Calculated band gap, effective electron mass and volume per atom for crystals of space group P4/mmm that contain oxygen

This table covers 7 crystals of space group P4/mmm that contain oxygen. It gives their band gap, effective electron mass and volume per atom, calculated with PW91. The program was GPAW 26.7.0. The mass column needs no calculation. The formula fixes it.

```
crystal    band gap (eV)  electron mass (mₑ)  mean atomic mass (u)  volume per atom (Å³)
Y2ScAlO6           2.451                0.50                 34.57                  11.5
La2ScAlO6          3.041                0.65                 44.58                  12.2
Ca2InAgO4          1.303                0.35                 45.86                  17.3
SrCaSn2O6          1.325                0.20                 46.11                  13.5
Lu2ScAlO6          2.747                0.49                 51.79                  11.3
Sr2InAgO4          1.160                0.31                 57.74                  18.1
Ba2InAgO4          1.182                0.27                 70.17                  19.1
```

Of all entries, La2ScAlO6 has the largest band gap: 3.041 eV. At the other end is Sr2InAgO4, with 1.160 eV. The volume per atom and the band gap tend to move in opposite directions. A larger volume per atom usually comes with a smaller band gap. An exception: La2ScAlO6 has a larger volume per atom than Y2ScAlO6 (12.2 Å³ against 11.5 Å³). Its band gap is larger all the same (3.041 eV against 2.451 eV). The band gap is not monotonic in Ca2InAgO4 1.303 eV, Sr2InAgO4 1.160 eV, Ba2InAgO4 1.182 eV, although only one element changes down the group. Volumes from PW91 tend to be slightly too large. So the densities are slightly too low. These calculations do not show whether all of these crystals can be made. Some exist only on paper.